**Computed elastic constant C33, mean nearest-neighbour distance, formation energy and elastic constant C44 for crystals that contain molybdenum**

The table lists the elastic constant C33, mean nearest-neighbour distance, formation energy and elastic constant C44 of 8 crystals that contain molybdenum, calculated with MACE-MPA-0 in MACE.

```
crystal             C33 (GPa)  mean nearest-neighbour distance (Å)  formation energy (eV/atom)  C44 (GPa)
HfTi2MoN4 (P4/mmm)     403.35                                2.106                     -1.4114       60.6
WMoB4 (P-3m1)          597.51                                1.944                     -0.4025      165.1
ZrRuMo4N6 (P3m1)       658.48                                2.178                     -0.3480      132.8
W4MoN5 (P-6m2)         952.53                                2.167                     -0.2940      189.7
TiMo3C4 (P-6m2)        646.83                                2.182                     -0.1134      100.8
W6Mo (R-3)             541.11                                2.745                     -0.0005      156.0
MoSn2 (P6_422)         234.67                                2.880                      0.2247       48.3
NbMo4 (I4/mmm)         389.61                                2.659                      0.2645       33.5
```

Where the elastic constant C33 was higher, the elastic constant C44 was usually higher too. Against this, ZrRuMo4N6 had a higher elastic constant C33 than WMoB4 (658.48 GPa and 597.51 GPa), while its elastic constant C44 was lower (132.8 GPa and 165.1 GPa). The mean elastic constant C33 was 697.05 GPa for the 3 crystals that contain tungsten and 466.59 GPa for all other entries.